The table lists effective electron mass and formation energy for 11 crystals of four elements, calculated with r2SCAN in GPAW 26.7.0. Unlike the other columns, mean atomic mass needs no calculation beyond the formula.

| crystal | electron mass (mₑ) | mean atomic mass (u) | formation energy (eV/atom) |
|---|---|---|---|
| SrHfAl2O6 (R32) | 0.734 | 41.6 | -3.2473 |
| CaHfAl2O6 (P4/mmm) | 0.604 | 36.9 | -3.1602 |
| Ba3HfSn2O9 (P4/mmm) | 0.277 | 64.8 | -2.8522 |
| V4WMoO16 (C2) | 0.936 | 33.6 | -2.3130 |
| Mg3Zn2Cd3Se8 (Pm) | 0.148 | 73.3 | -1.0342 |
| Zn3Cd2SeS4 (Cm) | 0.162 | 62.8 | -0.8940 |
| Zn3CdSe3S (R3m) | 0.133 | 72.2 | -0.8409 |
| MnCu2SiS4 (Pmn2_1) | 1.130 | 42.3 | -0.7253 |
| Cd6TeSe4S (Cm) | 0.103 | 95.8 | -0.7229 |
| SiGeAs2O (P2_1) | 0.374 | 53.3 | -0.5750 |
| Ga2CdSiAs4 (I-42m) | 0.059 | 72.5 | -0.3226 |

Effective electron mass ranges from 0.059 mₑ for Ga2CdSiAs4 to 1.130 mₑ for MnCu2SiS4. The effective electron mass and the mean atomic mass tend to move in opposite directions: a larger effective electron mass mostly comes with a lower mean atomic mass. The trend fails for MnCu2SiS4 against CaHfAl2O6. Effective electron mass: 1.130 mₑ and 0.604 mₑ. Mean atomic mass: 42.3 u and 36.9 u. So MnCu2SiS4 has the larger effective electron mass, yet its mean atomic mass is higher. Mean effective electron mass: 0.121 mₑ for the 5 crystals that contain cadmium, 0.676 mₑ for the rest.